Calculated with r2SCAN+D3(BJ) in the unnamed code, the band gaps of 14 crystals that contain oxygen are summarized in the following table. All calculations were performed on structures relaxed beforehand with PBEsol. The column of mean atomic masses follows from the composition alone and required no calculation.

```
crystal,structure,mean atomic mass (u),band gap (eV)
Na2TiO3,C2/c,24,3.8
LiTi2O4,Imm2,24,0.0
Sc2AlGaSiO8,Cm,26,4.2
Na8TiSn3O12,C2,32,3.4
NbVO4,P2_1/c,35,0.0
MgZn4O5,R3m,37,1.5
Nb2O5,Pmmn,38,2.7
TiRu3O8,P2/m,40,0.0
ScAl2BiO6,P2_1/c,40,2.2
SrCaRu2O6,I-42m,43,0.0
TaNbO5,Pmn2_1,51,2.6
CsTe2O6,R-3m,54,0.6
Ta2O5,Pmmn,63,2.8
LaTa2AgO7,I-4m2,66,1.6
```

Within this set, the band gap shows no evident dependence on the mean atomic mass.